For 7 oxygen vacancies in crystals that contain oxygen, the maximum shift of a host atom and outward shift of the neighbours shown below come from calculations with MACE-MPA-0, run in MACE.

```
crystal     crystal structure                                                                               defect  max. shift of a host atom (Å)  mean outward shift of neighbours (Å)
YNbO4                    P2/c                                            O vacancy (4-fold site), cell of 23 atoms                            0.1                                   0.1
SrHfO3                   Pnma                                            O vacancy (site 1 of 2), cell of 39 atoms                            0.1                                   0.1
Sr2TiO4                  Immm  O vacancy (site 3 of 3), −0.75% biaxial strain in the (100) plane, cell of 34 atoms                            0.2                                   0.1
Si2GeSnO8                C2/m                            O vacancy (next to 1 Ge, 1 Si and 1 Sn), cell of 35 atoms                            0.3                                   0.0
BeO                  wurtzite                                                          O vacancy, cell of 35 atoms                            0.4                                   0.3
ZnO                      Imm2                 O vacancy, −4.5% biaxial strain in the (110) plane, cell of 31 atoms                            0.4                                  -0.3
Ba3FeBi2O9              P-3m1                                           O vacancy (next to 1 Fe), cell of 29 atoms                            0.6                                   0.1
```

Set side by side, the outward shifts of the neighbours and maximum shifts of a host atom in the table do not follow each other in any obvious way.